Mean nearest-neighbour distance and elastic constant C44 across a set of crystals of four elements

The table lists 10 crystals of four elements together with their mean nearest-neighbour distance and elastic constant C44, as calculated with PET-MAD-S 1.6 in UPET 0.3.1. The mean atomic mass is not a calculated result. It follows directly from the formula.

```
crystal     structure  mean nearest-neighbour distance (Å)  mean atomic mass (u)  C44 (GPa)
GaBAsP           P3m1                                 2.15                  46.6      60.90
K2ZnCdBi2       P-6m2                                 3.12                 112.3      11.66
Si4GePbN8         R3m                                 1.88                  36.0     172.15
Cd3PtTeSe3     P4/mmm                                 2.82                 112.1      18.20
TaNb2AlW4      P4/mmm                                 2.77                 141.1      95.57
HfTiCN           P3m1                                 2.20                  63.1     100.45
HfTiSiN           R3m                                 2.29                  67.1      93.94
Cs2LiInI6      P4/mmm                                 3.13                 114.9       5.62
Zn5TeSe2S2        R3m                                 2.40                  67.7      26.20
Al2CuSiN4       P-6m2                                 1.86                  25.2     110.17
```

The elastic constant C44 ranges from 5.62 GPa for Cs2LiInI6 up to 172.15 GPa for Si4GePbN8. On the whole, the mean nearest-neighbour distance goes down as the elastic constant C44 goes up, although some crystals may not fit the trend.

TaNb2AlW4 and GaBAsP go against this. The elastic constant C44 of TaNb2AlW4 is higher (95.57 GPa versus 60.90 GPa), but its mean nearest-neighbour distance, 2.77 Å, is larger than the 2.15 Å of GaBAsP. Splitting the table, we find a mean elastic constant C44 of 119.18 GPa for the 4 crystals that contain nitrogen and 36.36 GPa for the others.

These calculations don't settle whether each crystal can be made. A few of them exist only on paper so far.